Calculated mean nearest-neighbour distance and formation energy of crystals that contain carbon

I calculated the mean nearest-neighbour distance and formation energy of 12 crystals that contain carbon with rev-vdW-DF2 in VASP and list the results in the table below. Unlike the other columns, the mean atomic mass requires no calculation and is derived from the formula alone.

| crystal | mean nearest-neighbour distance (Å) | mean atomic mass (u) | formation energy (eV/atom) |
|---|---|---|---|
| Si4GeSn2C5 (P3m1) | 1.999 | 40.2 | 0.1656 |
| NaC12 (P6/mmm) | 1.527 | 12.9 | -0.0307 |
| HfSi4Ge2C3 (R3m) | 2.102 | 47.2 | 0.0393 |
| GeSn6C5 (P3m1) | 2.238 | 70.4 | 0.7577 |
| SiGe6C3 (R3m) | 2.067 | 50.0 | 0.3633 |
| SiPb6C3 (R3m) | 2.351 | 130.7 | 0.7019 |
| TiPbCO (P3m1) | 2.054 | 70.8 | -0.5781 |
| V2GaC (R3m) | 2.182 | 45.9 | -0.5497 |
| ZrSi3Ge2C2 (R3m) | 2.163 | 43.1 | 0.1066 |
| CO2 (Cmce) | 1.174 | 14.7 | -1.3754 |
| SiSn6C3 (R3m) | 2.249 | 77.6 | 0.4220 |
| TaSi4Ge3C2 (R3m) | 2.161 | 53.5 | 0.2527 |

In general, the mean nearest-neighbour distance is larger where the formation energy is higher, although the trend is not strict. An exception is found for Si4GeSn2C5 and V2GaC: the formation energy of Si4GeSn2C5 is higher (0.1656 eV/atom against -0.5497 eV/atom), yet its mean nearest-neighbour distance is smaller (1.999 Å against 2.182 Å). The series SiGe6C3 0.3633 eV/atom, SiSn6C3 0.4220 eV/atom, SiPb6C3 0.7019 eV/atom shows a steady rise in formation energy from one member to the next.